Results for films with (110) faces that contain silver: work function and surface energy

This table collects calculated work function and surface energy for 9 films with (110) faces that contain silver. The calculations used PBEsol and were carried out in GPAW.

```json
[
  {"crystal": "LiAg(110)", "crystal structure": "CsCl type", "film": "13.2 Å", "work function (eV)": 3.498, "surface energy (J/m²)": 0.7},
  {"crystal": "Li2CdAg(110)", "crystal structure": "F-43m", "film": "4.6 Å", "work function (eV)": 3.554, "surface energy (J/m²)": 0.8},
  {"crystal": "LiCdAg2(110)", "crystal structure": "Heusler", "film": "4.6 Å", "work function (eV)": 3.780, "surface energy (J/m²)": 0.8},
  {"crystal": "Li2AlAg(110)", "crystal structure": "F-43m", "film": "6.6 Å", "work function (eV)": 3.783, "surface energy (J/m²)": 1.0},
  {"crystal": "Li2AgPb(110)", "crystal structure": "F-43m", "film": "4.7 Å", "work function (eV)": 3.826, "surface energy (J/m²)": 0.7},
  {"crystal": "Li2InAg(110)", "crystal structure": "F-43m", "film": "9.2 Å", "work function (eV)": 3.960, "surface energy (J/m²)": 0.9},
  {"crystal": "ScAlAg2(110)", "crystal structure": "Heusler", "film": "6.9 Å", "work function (eV)": 4.048, "surface energy (J/m²)": 1.3},
  {"crystal": "Mg2AgPt(110)", "crystal structure": "P4/mmm", "film": "6.6 Å", "work function (eV)": 4.095, "surface energy (J/m²)": 1.2},
  {"crystal": "Zn2AgAu(110)", "crystal structure": "Heusler", "film": "4.4 Å", "work function (eV)": 4.531, "surface energy (J/m²)": 1.0}
]
```

At 4.531 eV, the work function of Zn2AgAu(110) is the largest in the set. The work function of LiAg(110), 3.498 eV, is the smallest. As a rule, the work function rises as the surface energy rises, although individual crystals deviate. Li2CdAg(110) is an exception to this: its surface energy is higher than that of Li2AgPb(110) (0.8 J/m² against 0.7 J/m²), yet its work function is smaller (3.554 eV against 3.826 eV). A mean work function of 3.733 eV is found for the 6 crystals that contain lithium. The other crystals average 4.225 eV.